Below are 6 films with (311) faces. For each, the table gives density of states near the Fermi level and work function, calculated with PBEsol in Quantum ESPRESSO.

| crystal | crystal structure | film | DOS within 0.2 eV of the Fermi level (states/eV per atom) | work function (eV) |
|---|---|---|---|---|
| Rh(311) | fcc | 17.1 Å | 1.461 | 5.0 |
| Cu(311) | fcc | 10.8 Å | 0.294 | 4.5 |
| Ag2Au5(311) | – | 9 Å, Ag at the surface | 0.319 | 4.5 |
| Al3InPt2(311) | – | 7 Å, In at the surface | 0.530 | 4.4 |
| Mo(311) | bcc | 4.7 Å | 1.229 | 4.0 |
| Nb(311) | bcc | 5.0 Å | 1.322 | 3.7 |

Compare work function with density of states near the Fermi level. No clear pattern emerges in this table. Compare the two ends. Rh(311) shows the largest work function, 5.0 eV. Nb(311) shows the smallest work function, 3.7 eV.